## Values of density of states near the Fermi level and work function in films with (110) faces

Calculations with PBE in VASP supplied the density of states near the Fermi level and work function of the 8 films with (110) faces shown in the table. The geometries used here come from an earlier relaxation with PBEsol.

| crystal | crystal structure | film | DOS within 0.2 eV of the Fermi level (states/eV per atom) | work function (eV) |
|---|---|---|---|---|
| AlInP2(110) | – | 8 Å, Al at the surface | 0.3 | 5.036 |
| Al2CoRu(110) | P4/mmm | 6.2 Å | 1.1 | 4.790 |
| AlFeCo2(110) | Heusler | 6.0 Å | 0.8 | 4.752 |
| CoRu2Sn(110) | Heusler | 6.5 Å | 1.6 | 4.555 |
| TiMoSi4(110) | F222 | 8.1 Å | 0.5 | 4.243 |
| Ti2CuAg(110) | P4mm | 4.5 Å | 1.3 | 4.153 |
| TiC(110) | rock salt | 7.6 Å | 0.4 | 4.047 |
| NaPb(110) | P4/mmm | 11.9 Å | 0.4 | 3.138 |

Across the table, the work function and the density of states near the Fermi level vary without a recognizable connection. The density of states near the Fermi level is highest for CoRu2Sn(110), with 1.6 states/eV per atom, and lowest for AlInP2(110), with 0.3 states/eV per atom. The 3 crystals that contain cobalt have a mean density of states near the Fermi level of 1.2 states/eV per atom. For the others, the mean is 0.6 states/eV per atom.